Below we give the mean nearest-neighbour distance, product of resistivity and mean free path and density for 18 crystals of three elements, as calculated with PBEsol in VASP.

```
crystal	structure	mean nearest-neighbour distance (Å)	resistivity × mean free path (×10⁻¹⁶ Ω m²)	density (g/cm³)
Ga3PN2	P3m1	2.029	67.227	5.32
Ni2CuRu	R3m	2.475	6.576	10.14
NiCuSn2	P-3m1	2.557	9.389	8.55
LiAl2Ir	Heusler	2.596	8.415	7.80
NiCuRu2	R-3m	2.554	5.364	10.93
BaMgAl3	I-4m2	2.876	21.747	3.30
LaMg2Ge2	P-3m1	2.798	15.527	4.52
MoSiGe	F222	2.585	35.892	7.73
LuInAu2	Heusler	2.949	10.706	14.38
CoIrRu	I4mm	2.558	4.585	15.49
ScHf2N3	Immm	2.233	9.055	10.93
NiCuRu	P3m1	2.503	6.210	10.38
TaNbAl2	Heusler	2.770	7.004	8.32
TiNbAl4	Amm2	2.703	15.499	4.38
NbCo2Ni	P4/mmm	2.528	13.980	9.61
SrAl2Si2	P-3m1	2.644	57.509	2.96
TaSiC2	P-4m2	1.963	10.631	7.90
Al2Cu2Pt	R3m	2.558	9.640	9.15
```

A larger product of resistivity and mean free path mostly goes with a lower density in this set. One exception is LuInAu2: its product of resistivity and mean free path is larger than that of TaNbAl2 (10.706 ×10⁻¹⁶ Ω m² against 7.004 ×10⁻¹⁶ Ω m²), yet its density is higher (14.38 g/cm³ against 8.32 g/cm³). For the 3 entries that contain silicon, the average product of resistivity and mean free path comes to 34.677 ×10⁻¹⁶ Ω m², while the remaining entries average 14.062 ×10⁻¹⁶ Ω m².